The table below lists the band gap and lattice parameter c of 12 crystals of space group C222 that contain phosphorus, all calculated with PBE in VASP 6.6.1.

| crystal | band gap (eV) | c (Å) |
|---|---|---|
| Ga3Sb2P | 0.000 | 5.9933 |
| In6P5N | 0.000 | 5.8157 |
| In3SbP2 | 0.000 | 6.1988 |
| Ga3In3As4P2 | 0.000 | 5.9232 |
| AlGa2In3As4P2 | 0.271 | 5.9077 |
| Ga6P5N | 0.755 | 5.3524 |
| Al3In3As4P2 | 0.795 | 5.8850 |
| Al4Ga2SbAs4P | 0.990 | 5.7856 |
| Ga3AsP2 | 1.057 | 5.5848 |
| Al6P5N | 1.144 | 5.3193 |
| Al3As2P | 1.340 | 5.6556 |
| AlGa2P3 | 1.641 | 5.5040 |

Going down the group in the series Al6P5N 1.144 eV, Ga6P5N 0.755 eV, In6P5N 0.000 eV, the band gap falls at every step. Broadly, where the lattice parameter c is larger, the band gap is smaller. One exception is given by Al3As2P and Ga6P5N: the lattice parameter c is larger for Al3As2P (5.6556 Å) than for Ga6P5N (5.3524 Å), while the band gap is larger for Al3As2P (1.340 eV) than for Ga6P5N (0.755 eV). Although their lattice parameter c is nearly identical, 5.8157 Å for In6P5N and 5.7856 Å for Al4Ga2SbAs4P, the two differ clearly in band gap, with 0.000 eV and 0.990 eV. Splitting the table, we find a mean band gap of 0.213 eV for the 5 crystals that contain indium and of 0.990 eV for all others.